# Net spin moment per atom, density of states near the Fermi level and degree of spin polarisation near the Fermi level of crystals of space group Fm-3m

This table covers 10 crystals of space group Fm-3m. Its columns give the net spin moment per atom, density of states near the Fermi level and degree of spin polarisation near the Fermi level, computed with PBEsol using VASP 6.6.1.

```
crystal,net moment per atom (μB),DOS within 0.2 eV of the Fermi level (states/eV per atom),degree of spin polarisation (%)
AlCo3,0.96,1.21,64.2
Sr2MnFeO6,0.66,0.33,37.3
TaFeSn2O6,0.49,0.16,3.4
K2MnCuF6,0.40,0.17,100.0
La2AlFeSe6,0.24,0.65,67.9
Sr2CrGeO6,0.20,0.37,100.0
Ba2CeRuO6,0.20,0.40,90.0
Cs2CuF6,0.11,0.59,99.9
ReWPb2O6,0.03,0.45,4.7
Sr2TiReO6,0.02,0.42,5.3
```

Sorting by density of states near the Fermi level does not sort the net spin moment per atom. The two look unrelated in this set of crystals. In the table, AlCo3 has the highest density of states near the Fermi level. That value is 1.21 states/eV per atom. At the other end sits TaFeSn2O6, with 0.16 states/eV per atom. Look at the 6 crystals that contain oxygen. On average their density of states near the Fermi level is 0.35 states/eV per atom. For the rest it is 0.66 states/eV per atom. One caveat: these calculations say nothing about whether each crystal can be made. Some are only known on paper.